### Computed band gap, volume per atom and density of crystals that contain antimony

Listed below are 15 crystals that contain antimony together with their band gap, volume per atom and density. These quantities were computed with r2SCAN+rVV10, and the calculations were run in VASP 6.6.1. The column for mean atomic mass is derived from the composition of each crystal rather than from the calculations.

```
crystal	mean atomic mass (u)	band gap (eV)	volume per atom (Å³)	density (g/cm³)
WSb2 (Pnnm)	142.5	0.00	22.7	10.41
GaInSb2 (P4/mmm)	107.0	0.00	25.8	6.89
Al4Sb3P (P-43m)	63.0	1.17	26.8	3.90
MnSb2F12 (P-1)	35.1	2.44	13.1	4.46
LiZnSb (P6_3mc)	64.7	0.78	20.0	5.37
ScSbTe2S (R3m)	90.8	0.44	27.6	5.45
BSb (P6_3/mmc)	66.3	0.00	23.4	4.70
Al2In2SbP3 (Pm)	62.3	0.36	24.9	4.16
NiSb2F12 (P-1)	35.3	3.19	12.4	4.74
GaSb2P3 (P-6m2)	67.7	0.00	24.7	4.56
AlGaSbN (P3m1)	58.1	0.00	18.7	5.15
CdSb (Pbca)	117.1	0.36	29.0	6.71
BiSbTe2Se (R3m)	133.0	0.34	32.1	6.88
AlBSb2 (Amm2)	70.3	0.00	22.6	5.17
InSbAsP (R3m)	85.6	0.00	30.3	4.69
```

Among the crystals in the table, BiSbTe2Se has the largest volume per atom, at 32.1 Å³, and NiSb2F12 has the smallest volume per atom, at 12.4 Å³. The mean atomic mass and the volume per atom vary largely in the same direction: a higher mean atomic mass usually coincides with a larger volume per atom. A counterexample is provided by WSb2 and Al4Sb3P. With a mean atomic mass of 142.5 u, WSb2 exceeds the 63.0 u of Al4Sb3P in this respect, yet its volume per atom is smaller: 22.7 Å³, as opposed to 26.8 Å³ for Al4Sb3P.